**Phosphorus-doped crystals that contain selenium: substitution energy and distance to the site's neighbours**

For this exercise we computed the substitution energy and distance to the site's neighbours of 13 phosphorus-doped crystals that contain selenium with PET-OMat-S, using UPET, and collected the results in the following table.

| crystal | crystal structure | defect | substitution energy (eV) | mean distance to neighbours (Å) |
|---|---|---|---|---|
| LaSe | rock salt | P-doped, cell of 32 atoms | 0.44 | 2.95 |
| In2TeSe | R-3m | P-doped, cell of 28 atoms | 0.75 | 2.83 |
| Sn3Te2Se | P-3m1 | P-doped, −0.75% biaxial strain in the (0001) plane, cell of 24 atoms | 0.94 | 2.89 |
| BiSbTe2Se | – | P-doped, sheet, cell of 20 atoms | 1.15 | 3.00 |
| Bi2Sb2As2Te7Se2 | – | P-doped, sheet, cell of 30 atoms | 1.18 | 2.97 |
| CdPbTeSe | R3m | P-doped, +3% biaxial strain in the (0001) plane, cell of 28 atoms | 1.24 | 2.80 |
| Pb6Te5Se | C2/m | P-doped, cell of 24 atoms | 1.32 | 2.99 |
| Sn2SeS3 | Imm2 | P-doped, cell of 24 atoms | 1.56 | 2.61 |
| Pb2TeSe | P-1 | P-doped, cell of 32 atoms | 1.56 | 2.98 |
| Mg2Cd2Te3Se | Amm2 | P-doped, cell of 32 atoms | 1.65 | 2.52 |
| Sn3Se2S4 | – | P-doped, sheet, cell of 27 atoms | 1.70 | 2.59 |
| Mg4Te3Se | P-4m2 | P-doped, cell of 32 atoms | 2.00 | 2.49 |
| MgSe | wurtzite | P-doped, cell of 48 atoms | 2.06 | 2.45 |

Crystals with a larger distance to the site's neighbours tend to have a lower substitution energy. You can see an exception in P-doped Pb6Te5Se and P-doped In2TeSe: P-doped Pb6Te5Se has the larger distance to the site's neighbours of the two, 2.99 Å compared with 2.83 Å, and still its substitution energy (1.32 eV) is higher than that of P-doped In2TeSe (0.75 eV).

You will find one more exception when you look at P-doped BiSbTe2Se and P-doped LaSe: the distance to the site's neighbours of P-doped BiSbTe2Se is larger, 3.00 Å against 2.95 Å, while its substitution energy is still higher, 1.15 eV compared with 0.44 eV. Compare P-doped LaSe and P-doped Bi2Sb2As2Te7Se2: their distance to the site's neighbours is almost the same (2.95 Å and 2.97 Å), but their substitution energy clearly differs, 0.44 eV against 1.18 eV. Of all the crystals here, P-doped MgSe has the highest substitution energy (2.06 eV), while P-doped LaSe has the lowest (0.44 eV). We treat every defect as neutral and compute its energy for atoms exchanged with the pure elements.